## Elastic constant C33, bulk modulus, Young's modulus and formation energy of crystals that contain lead

Here we compare 13 crystals that contain lead. For each one the table gives the elastic constant C33, bulk modulus, Young's modulus and formation energy. The values come from SevenNet-0 calculations in SevenNet 0.13.0.

\begin{tabular}{lrrrrr}
\hline
crystal & structure & C33 (GPa) & bulk modulus (GPa) & Young's modulus (GPa) & formation energy (eV/atom) \\
\hline
Ba2Hf3PbO9 & P4/mmm & 306.7 & 164.1 & 229.69 & -3.1388 \\
SrHf2PbO6 & P4/mmm & 322.8 & 167.2 & 223.23 & -2.9929 \\
Ti3SnPb2O9 & P-3m1 & 283.2 & 171.2 & 213.14 & -2.2900 \\
HfSnPb2O6 & P4/m & 302.6 & 157.0 & 199.73 & -2.0212 \\
Si3PbC4 & R3m & 196.7 & 155.6 & 164.80 & 0.8778 \\
Pb3BPO3 & P6\_3/mmc & 71.5 & 59.5 & 55.28 & -1.1492 \\
Pb3Se2S & P-3m1 & 58.9 & 44.1 & 52.47 & -0.5624 \\
EuPbTe2 & R-3m & 50.7 & 32.8 & 49.48 & -1.0573 \\
Si2Sn2Pb & R3m & 60.5 & 47.6 & 32.41 & 0.2832 \\
Si5Ge2Pb & R3m & 80.8 & 55.9 & 27.12 & 0.1894 \\
PtPb2 & P31m & 31.1 & 32.0 & 21.85 & -0.1705 \\
SrCa6Pb & P4/mmm & 26.0 & 17.7 & 16.61 & -0.1535 \\
Pb6TeSe5 & P3m1 & 57.9 & 27.4 & 12.79 & -0.4799 \\
\hline
\end{tabular}

Si3PbC4 has the highest formation energy in the table, at 0.8778 eV/atom. Ba2Hf3PbO9 has the lowest, at -3.1388 eV/atom. As a rule, a higher Young's modulus comes with a lower formation energy. The rule is a tendency, not a law. Pb6TeSe5 has a Young's modulus of 12.79 GPa and a formation energy of -0.4799 eV/atom. Si3PbC4 has a higher Young's modulus, 164.80 GPa. Its formation energy, 0.8778 eV/atom, is nonetheless higher. This pair goes against the trend.